For 9 point defects in crystals that contain nickel I calculated the change in volume per atom and distance to the site's neighbours with EAM, using LAMMPS 22 Jul 2025, and the following table sets out the results.

```json
[
  {"crystal": "Ni3Pd", "crystal structure": "Cu3Au type", "defect": "8.33% Au", "change in volume (%)": 3.35, "mean distance to neighbours (Å)": 2.6306},
  {"crystal": "NiPd", "crystal structure": "P4mm", "defect": "16.7% Ag", "change in volume (%)": 1.48, "mean distance to neighbours (Å)": 2.7315},
  {"crystal": "Co2NiAg", "crystal structure": "P3m1", "defect": "25% Cu", "change in volume (%)": 0.57, "mean distance to neighbours (Å)": 2.5893},
  {"crystal": "FeNi4", "crystal structure": "I4/m", "defect": "Pt-doped, cell of 30 atoms", "change in volume (%)": 0.29, "mean distance to neighbours (Å)": 2.5259},
  {"crystal": "CoNiPd2", "crystal structure": "P4/mmm", "defect": "25% Cu", "change in volume (%)": 0.27, "mean distance to neighbours (Å)": 2.6623},
  {"crystal": "Ta2Ni", "crystal structure": "I4/mcm", "defect": "12.5% Co", "change in volume (%)": 0.24, "mean distance to neighbours (Å)": 2.5959},
  {"crystal": "ZrNi2", "crystal structure": "cubic Laves", "defect": "6.25% Fe", "change in volume (%)": 0.18, "mean distance to neighbours (Å)": 2.4234},
  {"crystal": "Fe5Co2Ni3", "crystal structure": "P2/m", "defect": "10% Pt", "change in volume (%)": -0.15, "mean distance to neighbours (Å)": 2.5342},
  {"crystal": "Fe3Ni2", "crystal structure": "P4/mmm", "defect": "16.7% Co", "change in volume (%)": -0.73, "mean distance to neighbours (Å)": 2.5075}
]
```

- If I compare two crystals from the table, the one with the larger distance to the site's neighbours more often than not has the larger change in volume per atom.
- Not every pair fits. For CoNiPd2 with 25% Cu and Co2NiAg with 25% Cu the distance to the site's neighbours is 2.6623 Å and 2.5893 Å, the change in volume per atom 0.27 % and 0.57 %, so CoNiPd2 with 25% Cu has the smaller change in volume per atom in spite of its larger distance to the site's neighbours.
- Another exception I want to point out is Ta2Ni with 12.5% Co against Pt-doped FeNi4: Ta2Ni with 12.5% Co has the larger distance to the site's neighbours (2.5959 Å versus 2.5259 Å), but its change in volume per atom of 0.24 % is smaller than the 0.29 % of Pt-doped FeNi4.